This table summarizes effective electron mass, formation energy and mean nearest-neighbour distance of 17 crystals that contain aluminium, as computed at the r2SCAN level with VASP.

| crystal | structure | electron mass (mₑ) | formation energy (eV/atom) | mean nearest-neighbour distance (Å) |
|---|---|---|---|---|
| AlBO3 | R-3c | 0.996 | -3.002 | 1.488 |
| KAlSiO4 | P31c | 0.498 | -3.068 | 1.826 |
| ScAlN2 | P3m1 | 1.124 | -1.692 | 1.939 |
| InAlN2 | R3m | 0.163 | -0.770 | 1.949 |
| InAlN2 | P3m1 | 0.174 | -0.778 | 1.951 |
| Sc2AlGa2N5 | C2/m | 0.508 | -1.200 | 2.066 |
| Sc2Al2InN5 | C2/m | 0.495 | -1.349 | 2.115 |
| YSc2Al2N5 | C2/m | 0.406 | -1.712 | 2.135 |
| SrAl2C2 | P-3m1 | 0.360 | -0.281 | 2.237 |
| Al4SbAsP2 | Pm | 0.313 | -0.530 | 2.420 |
| AlInCdTe2S2 | C2 | 0.211 | -0.739 | 2.446 |
| YAlP2 | P3m1 | 0.574 | -0.879 | 2.455 |
| Li2AlGaTeSe3 | P1 | 0.343 | -1.072 | 2.466 |
| AlGa3InSbAs4 | Cm | 0.048 | -0.398 | 2.490 |
| GaAlSb2 | Pmn2_1 | 0.161 | -0.239 | 2.662 |
| La2ScAlSe6 | Fm-3m | 0.610 | -1.592 | 2.668 |
| AlGaInSb3 | Pm | 0.044 | -0.230 | 2.691 |

- We find the lowest formation energy for KAlSiO4, -3.068 eV/atom, and the highest for AlGaInSb3, -0.230 eV/atom.
- A higher formation energy mostly goes with a smaller effective electron mass, though not in every case.
- An exception is SrAl2C2, whose formation energy of -0.281 eV/atom exceeds that of InAlN2 (R3m) (-0.770 eV/atom), yet whose effective electron mass (0.360 mₑ) is larger than that of InAlN2 (R3m) (0.163 mₑ).
- A further exception is YAlP2: its formation energy of -0.879 eV/atom is higher than the -1.712 eV/atom of YSc2Al2N5, yet its effective electron mass of 0.574 mₑ is larger than that of YSc2Al2N5 (0.406 mₑ).
- The formation energy barely separates ScAlN2 (-1.692 eV/atom) from YSc2Al2N5 (-1.712 eV/atom), whereas the effective electron mass does (1.124 mₑ versus 0.406 mₑ).